**Computed density of states near the Fermi level and mean nearest-neighbour distance of selected crystals that contain nitrogen**

For 8 crystals that contain nitrogen, the density of states near the Fermi level and mean nearest-neighbour distance were calculated with VASP 6.6.1 at the PBEsol level and are given in the table.

```
crystal            DOS within 0.2 eV of the Fermi level (states/eV per atom)  mean nearest-neighbour distance (Å)
Ta2WN3 (Amm2)                                                           0.35                                2.202
Pd4SnN4 (P-43m)                                                         0.93                                2.155
Hf4CN3 (I4/mmm)                                                         0.26                                2.248
TiCr2MoN4 (P2/m)                                                        0.52                                2.055
ZrHfNb2N4 (P2/m)                                                        0.35                                2.216
TaRuN2 (P6_3/mmc)                                                       0.73                                2.173
Hf4In2CN (P-3m1)                                                        0.35                                2.444
Ta4CN3 (Pm-3m)                                                          0.42                                2.198
```

The density of states near the Fermi level is highest for Pd4SnN4 (0.93 states/eV per atom) and lowest for Hf4CN3 (0.26 states/eV per atom). There is a tendency for the density of states near the Fermi level to be lower in crystals whose mean nearest-neighbour distance is larger. This does not hold for Pd4SnN4 and TiCr2MoN4: Pd4SnN4 has the larger mean nearest-neighbour distance of the two, 2.155 Å compared with 2.055 Å, while its density of states near the Fermi level of 0.93 states/eV per atom is higher than the 0.52 states/eV per atom of TiCr2MoN4. Whether all of these crystals can actually be made is not shown by such calculations. Several exist only on paper.